## Change in volume per atom and density of states near the Fermi level of point defects in crystals that contain tantalum

The table lists 12 point defects in crystals that contain tantalum with their change in volume per atom and density of states near the Fermi level. All values come from PBEsol calculations run in VASP.

| crystal | crystal structure | defect | change in volume (%) | DOS within 0.4 eV of the Fermi level (states/eV per atom) |
|---|---|---|---|---|
| TaC | rock salt | V-doped, cell of 32 atoms | -1.0 | 0.33 |
| TaNb2N3 | P-6m2 | Mo-doped, cell of 24 atoms | -0.7 | 0.11 |
| Ta2NbIr | Heusler | W-doped, cell of 32 atoms | -0.1 | 0.55 |
| TaWCN | Pmm2 | 25% O, −2% biaxial strain in the (001) plane | 0.1 | 0.12 |
| TaBiSN2 | P-6m2 | 16.7% Pb | 0.1 | 0.20 |
| TaNbC2 | R-3m | Sc-doped, cell of 32 atoms | 0.3 | 0.33 |
| Ta4Co6CuRh | Cm | 16.7% Fe | 0.5 | 1.25 |
| Ti2Ta2NbC5 | R3m | 16.7% Hf | 0.7 | 0.29 |
| YTaW4 | F-43m | Zr-doped, cell of 24 atoms | 0.8 | 0.54 |
| TiTaC2 | R-3m | 7.14% S | 3.2 | 0.31 |
| Zr3Ta4C7 | C2/m | 14.3% P | 6.2 | 0.31 |
| TaNbB2 | Amm2 | 25% Cl | 9.5 | 0.42 |

TaNbB2 with 25% Cl has the largest change in volume per atom here, 9.5 %. V-doped TaC has the smallest, -1.0 %. For these crystals, the change in volume per atom and the density of states near the Fermi level show no clear link.